## Crystals of space group P-62m: calculated birefringence and lattice parameter c

The table lists the birefringence and lattice parameter c of 6 crystals of space group P-62m, calculated with PBEsol in Quantum ESPRESSO. Unlike the other columns, the mean atomic mass is not calculated but taken from the formula.

```
crystal   birefringence, extraordinary less ordinary index  mean atomic mass (u)  c (Å)
Ba2H3NO6                                           -0.0503                 32.31   3.78
SrCl2                                              -0.0193                 52.84   4.38
Ba2SrCl6                                           -0.0333                 63.89   4.42
BaCl2                                              -0.0247                 69.41   4.59
KO                                                  0.0692                 27.55   5.01
Mg2SnF6                                             0.0263                 31.26   5.42
```

- As a tendency, the lattice parameter c increases with the birefringence.
- SrCl2 has a higher birefringence than Ba2SrCl6, -0.0193 against -0.0333. Its lattice parameter c is nevertheless smaller, 4.38 Å against 4.42 Å.
- Of all entries, KO has the highest birefringence (0.0692) and Ba2H3NO6 the lowest birefringence (-0.0503).